Values of bulk modulus, Debye temperature and Poisson's ratio across crystals that contain gallium

We report the calculated bulk modulus, Debye temperature and Poisson's ratio of 15 crystals that contain gallium. All values come from PET-MAD-S 1.6+D3(BJ) runs in UPET 0.3.1.

```
crystal                   bulk modulus (GPa)  elastic Debye temperature (K)  Poisson's ratio
GaAlN2 (P3m1)                         198.06                            743             0.25
YScGaN3 (Pmmm)                        189.12                            609             0.27
GaIn4N5 (R3m)                         148.36                            397             0.33
Al4GaAsP4 (R3m)                        79.43                            474             0.25
ScAlGa2Se6 (R3)                        75.48                            250             0.36
AlGa3In2AsP5 (P1)                      73.64                            361             0.27
Ga3As2P (P3m1)                         70.04                            351             0.24
GaInAsP (Pmm2)                         66.82                            307             0.27
Ga6Cu2AsP3Te4 (Fmm2)                   64.02                            296             0.27
AlGaInAs3 (P3m1)                       63.84                            302             0.27
Ga3CuAsPTe2 (I2_12_12_1)               62.00                            287             0.27
GaAgSe2 (I-42d)                        55.63                            194             0.37
GaIn4Sb4P (Cm)                         48.79                            217             0.29
GaInSb2 (P-4m2)                        46.18                            216             0.28
Ga2HgS4 (Aem2)                         43.90                            253             0.28
```

In most cases, the Debye temperature is higher where the bulk modulus is higher. The trend does not hold for ScAlGa2Se6 and AlGaInAs3. Although the bulk modulus of ScAlGa2Se6 is higher (75.48 GPa versus 63.84 GPa), its Debye temperature, 250 K, is lower than that of AlGaInAs3, 302 K. A mean Debye temperature of 583 K is found for the 3 crystals that contain nitrogen, against 292 K for all others.